The table lists the lattice parameter b and lattice parameter a of 8 crystals of space group Pmmm that contain oxygen, calculated with PET-OMAD-S+D3(BJ) in UPET. Unlike the other columns, the mean atomic mass needs no calculation and follows from the formula.

| crystal | mean atomic mass (u) | b (Å) | a (Å) |
|---|---|---|---|
| SrCaTiSnO6 | 39 | 5.542 | 3.941 |
| Si3GeO8 | 24 | 5.976 | 2.723 |
| ZrHfGe2O8 | 45 | 6.549 | 3.053 |
| HfTiSi2O8 | 34 | 6.287 | 2.875 |
| HfTi3O8 | 38 | 6.528 | 3.006 |
| HfSn3O8 | 55 | 5.048 | 3.540 |
| SrHfTiPbO6 | 62 | 5.595 | 4.006 |
| Mg3ZnO4 | 25 | 4.193 | 2.972 |

There is a general tendency for the lattice parameter a to be larger in crystals where the mean atomic mass is higher. Compare ZrHfGe2O8 and SrCaTiSnO6: the mean atomic mass of ZrHfGe2O8 is higher (45 u against 39 u), while its lattice parameter a of 3.053 Å is smaller than the 3.941 Å of SrCaTiSnO6. SrHfTiPbO6 has the largest lattice parameter a, at 4.006 Å. Si3GeO8 has the smallest, at 2.723 Å.